### Crystals that contain molybdenum: elastic constant C44, longitudinal speed of sound, elastic constant C13 and transverse speed of sound

Each of the 14 crystals that contain molybdenum in this table has its elastic constant C44, longitudinal speed of sound, elastic constant C13 and transverse speed of sound given, calculated with PET-MAD-S 1.6 in UPET 0.3.1.

| crystal | C44 (GPa) | longitudinal speed of sound (km/s) | C13 (GPa) | transverse speed of sound (km/s) |
|---|---|---|---|---|
| WMoO6 (P4/mmm) | 63 | 8.09 | 45.61 | 4.5 |
| Nb2Mo2Si7Ge (P4mm) | 190 | 7.76 | 68.08 | 5.0 |
| Mo2SiP (P-6m2) | 188 | 7.59 | 96.24 | 4.7 |
| NbMo2 (I4/mmm) | 65 | 5.32 | 100.70 | 2.9 |
| Ti3MoC4 (I4/mmm) | 131 | 9.02 | 111.00 | 5.3 |
| Zr2Mo3N5 (P-6m2) | 100 | 7.19 | 115.73 | 4.0 |
| ZrMoSi2 (R-3m) | 117 | 5.98 | 117.93 | 3.1 |
| Ti2TaMo3 (P4/mmm) | 29 | 4.71 | 131.61 | 2.0 |
| TaMoSi2 (R-3m) | 118 | 5.33 | 136.61 | 2.7 |
| HfMo3N4 (P-6m2) | 137 | 6.62 | 149.25 | 3.7 |
| MoN (WC type) | 90 | 6.76 | 166.11 | 3.5 |
| ZrMoCN (P3m1) | 174 | 7.86 | 172.15 | 4.7 |
| Ta4MoC5 (R-3m) | 210 | 5.81 | 202.03 | 3.2 |
| HfMo2N3 (P-6m2) | 223 | 6.91 | 213.87 | 3.9 |

Crystals with a higher longitudinal speed of sound mostly have a higher transverse speed of sound too. Nb2Mo2Si7Ge and WMoO6 are one counterexample. The longitudinal speed of sound of WMoO6 (8.09 km/s) is higher than that of Nb2Mo2Si7Ge (7.76 km/s), but the transverse speed of sound of WMoO6 (4.5 km/s) is lower than that of Nb2Mo2Si7Ge (5.0 km/s).

The transverse speed of sound ranges from 2.0 km/s for Ti2TaMo3 up to 5.3 km/s for Ti3MoC4. Averaged over the 3 crystals that contain tantalum, the transverse speed of sound is 2.6 km/s. Over the remaining ones it is 4.1 km/s.